Data set on crystals of the CsCl type: Young's modulus, phonon-limited resistivity at 300 K and electron mean free path at 300 K

Calculated values of Young's modulus, phonon-limited resistivity at 300 K and electron mean free path at 300 K are given for 12 crystals of the CsCl type. All calculations were carried out in the unnamed plane-wave code at the r2SCAN level.

```
crystal  Young's modulus (GPa)  resistivity from phonons at 300 K (μΩ cm)  electron mean free path at 300 K (nm)
LiAg                     37.89                                        7.6                                  14.28
SrCd                     41.68                                       19.4                                   7.69
LiMg                     44.39                                        6.3                                  16.61
LiLu                     54.79                                       21.4                                   6.76
MgAg                     81.35                                        3.8                                  25.90
MgSc                     82.19                                       21.9                                   5.41
YRh                      99.50                                        6.3                                  25.29
ZnCu                    112.18                                        4.0                                  18.53
ScRu                    151.38                                        6.7                                  11.08
AlPd                    158.07                                        7.3                                  14.52
TaMo                    203.12                                        4.7                                  15.61
GaRu                    271.52                                       10.7                                   5.88
```

The lowest Young's modulus was calculated for LiAg, 37.89 GPa, whereas GaRu reaches the highest Young's modulus in the set, 271.52 GPa. For the crystals listed here, the phonon-limited resistivity at 300 K and the Young's modulus appear to be unrelated. Separating the 3 crystals that contain lithium from the others gives mean Young's moduli of 45.69 GPa and 133.44 GPa, respectively.